For 15 crystals of space group R3m that contain selenium, the band gap, effective electron mass and volume per atom were calculated with r2SCAN using VASP, and the results are collected in the following table.

```
crystal     band gap (eV)  electron mass (mₑ)  volume per atom (Å³)
Ga4CdSb4Se           0.37               0.029                28.876
ZnHg2PbSe4           0.40               0.096                29.892
Zn4PbTe4Se           0.60               0.718                30.245
Lu3AsSe3             0.97               0.546                23.876
Zn5Te3Se2            1.04               0.128                26.232
Cd7Se3S4             1.08               0.123                26.892
Zn3CdTeSe3           1.31               0.115                25.615
Zn4CdSe2S3           1.78               0.164                21.956
TaCu3Se3S            1.82               1.095                22.266
Zn3CdSeS3            2.01               0.169                21.705
Zn5Se2S3             2.04               0.168                20.797
Sn4SeSO6             2.14               0.287                16.830
Mg2Zn3Se4S           2.27               0.160                23.385
Zn3Be2Se4S           2.64               0.182                19.950
Mg5Se2S3             3.41               0.253                23.974
```

The two ends of the range in volume per atom are marked by Zn4PbTe4Se, with 30.245 Å³, and by Sn4SeSO6, with 16.830 Å³. In these crystals, a larger volume per atom generally goes along with a smaller band gap.

A counterexample is provided by Mg5Se2S3, whose volume per atom of 23.974 Å³ is larger than the 21.705 Å³ of Zn3CdSeS3, while its band gap of 3.41 eV is larger than that of Zn3CdSeS3, which is 2.01 eV. Comparing Lu3AsSe3 with Mg5Se2S3 is instructive here: their volume per atom differs only slightly, 23.876 Å³ against 23.974 Å³, while their band gap is clearly different, 0.97 eV against 3.41 eV.